### Crystals that contain oxygen: Fermi velocity and mean nearest-neighbour distance

For 17 crystals that contain oxygen, the Fermi velocity and mean nearest-neighbour distance were calculated with rev-vdW-DF2, using VASP 6.6.1, and the results are collected in the table. The mean atomic mass in the table is not a calculated result but follows directly from the formula.

| crystal | structure | mean atomic mass (u) | mean Fermi velocity (×10⁵ m/s) | mean nearest-neighbour distance (Å) |
|---|---|---|---|---|
| GaCuO2 | R3m | 41.3 | 1.703 | 1.9017 |
| CuO | wurtzite | 39.8 | 2.224 | 1.9160 |
| GaAgO2 | R3m | 52.4 | 1.293 | 1.9488 |
| VPbCO | P3m1 | 71.5 | 5.246 | 1.9652 |
| AuO2 | Fmmm | 76.3 | 2.375 | 1.9707 |
| ZnCuO2 | P4mm | 40.2 | 5.210 | 1.9752 |
| MnZnO2 | P4mm | 38.1 | 4.655 | 1.9823 |
| ZnFeO2 | P4/mmm | 38.3 | 3.653 | 2.0113 |
| MgCuO2 | Amm2 | 30.0 | 3.266 | 2.0171 |
| CoSO | P3m1 | 35.7 | 1.949 | 2.0324 |
| CdCoO2 | P4/mmm | 50.8 | 2.454 | 2.0388 |
| NiO | rock salt | 37.3 | 3.458 | 2.0762 |
| GaAgO2 | P4/mmm | 52.4 | 1.582 | 2.0767 |
| CuO | rock salt | 39.8 | 4.574 | 2.1076 |
| KGaO2 | P4/mmm | 35.2 | 3.000 | 2.1378 |
| IrTeO | P3m1 | 111.9 | 2.288 | 2.3625 |
| CdO | rock salt | 64.2 | 2.212 | 2.3717 |

The mean atomic mass and the Fermi velocity show no clear relation in this table. Of all crystals in the table, VPbCO has the highest Fermi velocity, at 5.246 ×10⁵ m/s, and GaAgO2 (R3m) the lowest, at 1.293 ×10⁵ m/s.